Calculated formation energies of crystals that contain selenium

The table below lists the formation energies of 11 crystals that contain selenium, calculated with PBEsol in VASP 6.6.1. The mean atomic mass is not a result of the calculations. It follows directly from the formula.

| crystal | structure | mean atomic mass (u) | formation energy (eV/atom) |
|---|---|---|---|
| V4GaSe8 | F-43m | 69.6 | −0.7503 |
| MgZn2TeSe2 | Cmc2_1 | 73.4 | −0.7420 |
| Cd2Sn2SeS3 | Pm | 79.7 | −0.4688 |
| Cd4SnSe5 | I4/mmm | 96.3 | −0.4645 |
| Cd6Te3Se2S | P3m1 | 103.9 | −0.4502 |
| SrBi2Se6 | P-31m | 108.8 | −0.4170 |
| Ga4Te5Se | P1 | 99.6 | −0.3141 |
| GaTlTeSe | Cm | 120.2 | −0.2796 |
| Ge5Te3Se2 | R-3m | 90.4 | −0.1394 |
| Sb2TeSe | R-3m | 112.5 | −0.0444 |
| Ga2Au2Te3Se | Fmm2 | 124.4 | 0.0499 |

Ga2Au2Te3Se has the highest formation energy in the table, 0.0499 eV/atom, and V4GaSe8 the lowest, −0.7503 eV/atom. As a rule, the formation energy tends to be higher where the mean atomic mass is higher. An example that does not fit is Cd6Te3Se2S, whose mean atomic mass (103.9 u) is higher than that of Ge5Te3Se2 (90.4 u), although its formation energy (−0.4502 eV/atom) is lower than that of Ge5Te3Se2 (−0.1394 eV/atom). For the 7 entries that contain tellurium, the formation energy averages −0.2743 eV/atom. The remaining entries average −0.5252 eV/atom.